This table holds the band gap and ionisation energy of 7 films with (110) faces. The numbers come from HSE06 calculations run in the unnamed plane-wave code. The crystal structures were relaxed beforehand with another method, PBEsol.

```
crystal        crystal structure                    film  band gap (eV)  ionisation energy (eV)
HfO2(110)                      –  11 Å, O at the surface          5.204                     6.6
TiO2(110)               I4_1/amd                   4.0 Å          3.490                     7.0
BaTiS4(110)                 C2/c                  12.7 Å          2.300                     5.4
AlP(110)             zinc blende                  11.6 Å          1.937                     6.3
GaCuSe2(110)               I-42d                  17.7 Å          1.811                     5.7
GaP(110)             zinc blende                   9.6 Å          1.573                     5.8
BaSrBiCl(110)             P4/mmm                  13.2 Å          0.838                     3.6
```

As a rule, a larger band gap comes with a higher ionisation energy. There may be exceptions. Compare BaTiS4(110) (band gap 2.300 eV, ionisation energy 5.4 eV) with GaP(110) (band gap 1.573 eV, ionisation energy 5.8 eV). BaTiS4(110) has the larger band gap, yet the lower ionisation energy. Of all crystals in the table, HfO2(110) has the largest band gap (5.204 eV). BaSrBiCl(110) has the smallest band gap (0.838 eV).